# Summary of change in volume per atom, density of states near the Fermi level and distance to the site's neighbours for point defects in crystals that contain nitrogen

The table below gives the calculated change in volume per atom, density of states near the Fermi level and distance to the site's neighbours of 9 point defects in crystals that contain nitrogen, obtained with PBEsol in Quantum ESPRESSO 7.5.

```
crystal   crystal structure                      defect  change in volume (%)  DOS within 0.4 eV of the Fermi level (states/eV per atom)  mean distance to neighbours (Å)
TiMoN2                P-6m2                    11.1% Sb                  1.75                                                       0.35                           2.2766
WMoN2                Pmc2_1                      25% Ta                  0.61                                                       0.41                           2.1753
TaNb2N3              P2_1/m                     16.7% F                  7.21                                                       0.42                           2.4606
Ti3CrN4               Pm-3m                    12.5% Cl                  8.45                                                       0.29                           2.3419
ZrHfTiN3               P3m1   C-doped, cell of 24 atoms                  0.61                                                       0.33                           2.1852
TaNb3N4                Fmm2                     8.33% B                  1.13                                                       0.27                           2.2315
MoN                P6_3/mmc  Pb-doped, cell of 32 atoms                  3.33                                                       0.46                           2.3642
Hf4NbN5                R-3m                      25% Ta                 −1.79                                                       0.31                           2.2105
TaNb4N5               P-6m2                      25% Bi                 10.50                                                       0.32                           2.7031
```

We see no obvious link between density of states near the Fermi level and distance to the site's neighbours in this set. The highest density of states near the Fermi level belongs to Pb-doped MoN (0.46 states/eV per atom), the lowest density of states near the Fermi level to TaNb3N4 with 8.33% B (0.27 states/eV per atom).